### Crystals that contain zinc: calculated volume per atom, minimum optical phonon frequency and maximum zone-centre phonon frequency without LO shift

For 6 crystals that contain zinc, the volume per atom, minimum optical phonon frequency and maximum zone-centre phonon frequency without LO shift were calculated with PBE in VASP 6.6.1. The results are given in the following table.

```
crystal           volume per atom (Å³)  min. optical phonon at Γ (cm⁻¹)  max. phonon at Γ, no LO shift (cm⁻¹)
MgZnSe2 (Cmmm)                   26.53                             27.5                                296.90
Mg3ZnSe4 (Pm-3m)                 20.51                            -55.4                                213.67
MgZn3O4 (P3m1)                   12.35                             72.6                                570.79
Mg5Zn2O7 (C2/m)                   9.76                            126.6                                577.72
ZnCdHgTe3 (Cm)                   34.03                             27.5                                161.68
ZnHgTeS (Pmm2)                   27.98                             30.0                                223.89
```

Of the crystals in the table, ZnCdHgTe3 has the largest volume per atom, at 34.03 Å³, and Mg5Zn2O7 has the smallest, at 9.76 Å³. The data indicate that volume per atom and maximum zone-centre phonon frequency without LO shift tend to move in opposite directions. A larger volume per atom is mostly accompanied by a lower maximum zone-centre phonon frequency without LO shift. One exception is MgZnSe2, compared with Mg3ZnSe4. Although the volume per atom of MgZnSe2 is larger (26.53 Å³ against 20.51 Å³), its maximum zone-centre phonon frequency without LO shift (296.90 cm⁻¹) is higher than that of Mg3ZnSe4 (213.67 cm⁻¹). In the table of phonon frequencies, negative entries denote imaginary frequencies, which indicate that the structure is not stable in this form.